# Crystals that contain lutetium: density, minimum direct gap, effective hole mass and formation energy

Using VASP 6.6.1 and PBEsol, we calculated the density, minimum direct gap, effective hole mass and formation energy of 13 crystals that contain lutetium, and the table that follows lists them for each crystal.

```json
[
  {"crystal": "LuGe3H3O6", "structure": "R3m", "density (g/cm³)": 4.5, "minimum direct gap (eV)": 2.14, "hole mass (mₑ)": 2.607, "formation energy (eV/atom)": -1.4402},
  {"crystal": "LaLuMgS4", "structure": "I4mm", "density (g/cm³)": 5.2, "minimum direct gap (eV)": 1.98, "hole mass (mₑ)": 0.734, "formation energy (eV/atom)": -1.6583},
  {"crystal": "K2LaLuTe4", "structure": "C2/m", "density (g/cm³)": 5.3, "minimum direct gap (eV)": 1.42, "hole mass (mₑ)": 0.371, "formation energy (eV/atom)": -1.3775},
  {"crystal": "LuAl2GaO6", "structure": "Cm", "density (g/cm³)": 5.8, "minimum direct gap (eV)": 3.22, "hole mass (mₑ)": 2.286, "formation energy (eV/atom)": -2.8749},
  {"crystal": "LuAlGa2Se6", "structure": "R3", "density (g/cm³)": 6.0, "minimum direct gap (eV)": 0.56, "hole mass (mₑ)": 0.721, "formation energy (eV/atom)": -0.8072},
  {"crystal": "LaLuMgSe4", "structure": "I4mm", "density (g/cm³)": 6.3, "minimum direct gap (eV)": 1.48, "hole mass (mₑ)": 0.583, "formation energy (eV/atom)": -1.3977},
  {"crystal": "LaLuSc2O6", "structure": "P4/mmm", "density (g/cm³)": 6.5, "minimum direct gap (eV)": 2.67, "hole mass (mₑ)": 0.671, "formation energy (eV/atom)": -3.2269},
  {"crystal": "LaLuY2O6", "structure": "P3m1", "density (g/cm³)": 7.2, "minimum direct gap (eV)": 4.22, "hole mass (mₑ)": 1.148, "formation energy (eV/atom)": -3.6099},
  {"crystal": "LaLuO3", "structure": "P6_3/mmc", "density (g/cm³)": 7.6, "minimum direct gap (eV)": 3.18, "hole mass (mₑ)": 2.563, "formation energy (eV/atom)": -3.5545},
  {"crystal": "La2Lu2N3F3", "structure": "Pm", "density (g/cm³)": 7.8, "minimum direct gap (eV)": 1.97, "hole mass (mₑ)": 1.140, "formation energy (eV/atom)": -2.5364},
  {"crystal": "LuCuIN", "structure": "P3m1", "density (g/cm³)": 8.1, "minimum direct gap (eV)": 1.29, "hole mass (mₑ)": 0.506, "formation energy (eV/atom)": -0.9163},
  {"crystal": "LaLuO3", "structure": "Pnma", "density (g/cm³)": 8.3, "minimum direct gap (eV)": 4.16, "hole mass (mₑ)": 1.097, "formation energy (eV/atom)": -3.5804},
  {"crystal": "Lu3InN4", "structure": "I4/mmm", "density (g/cm³)": 11.1, "minimum direct gap (eV)": 0.59, "hole mass (mₑ)": 0.287, "formation energy (eV/atom)": -1.4071}
]
```

The effective hole mass ranges from 0.287 mₑ for Lu3InN4 up to 2.607 mₑ for LuGe3H3O6. As a rule, though not without exceptions, the crystals whose effective hole mass is larger are also those whose minimum direct gap is larger. You can see an exception in LuGe3H3O6 and LaLuO3 (Pnma): LuGe3H3O6 has the larger effective hole mass of the two, 2.607 mₑ compared with 1.097 mₑ, and still its minimum direct gap (2.14 eV) is smaller than that of LaLuO3 (Pnma) (4.16 eV).